Crystals of three elements compared by net spin moment per atom and degree of spin polarisation near the Fermi level

For 8 crystals of three elements, the net spin moment per atom and degree of spin polarisation near the Fermi level were calculated with revPBE, using GPAW. The results are collected in the table that follows. Relaxation of the crystal structures preceded these calculations and was carried out with PBEsol.

| crystal | net moment per atom (μB) | degree of spin polarisation (%) |
|---|---|---|
| Co2Cu3Ag (Pm) | 0.51 | 59.7 |
| Fe3SbO6 (R3) | 0.39 | 21.6 |
| ScV3As5 (P-62m) | 0.33 | 40.8 |
| Co3Cu4Pt (P3m1) | 0.60 | 46.3 |
| YScFe4 (F-43m) | 0.90 | 13.2 |
| Co2NiPt3 (Cmmm) | 0.93 | 57.3 |
| Fe4Si3Pb (R3) | 0.52 | 76.6 |
| Co2SiGe (Pmn2_1) | 0.14 | 24.9 |

Knowing the degree of spin polarisation near the Fermi level of one of these crystals says little about its net spin moment per atom. The largest net spin moment per atom in the table belongs to Co2NiPt3 (0.93 μB), the smallest to Co2SiGe (0.14 μB).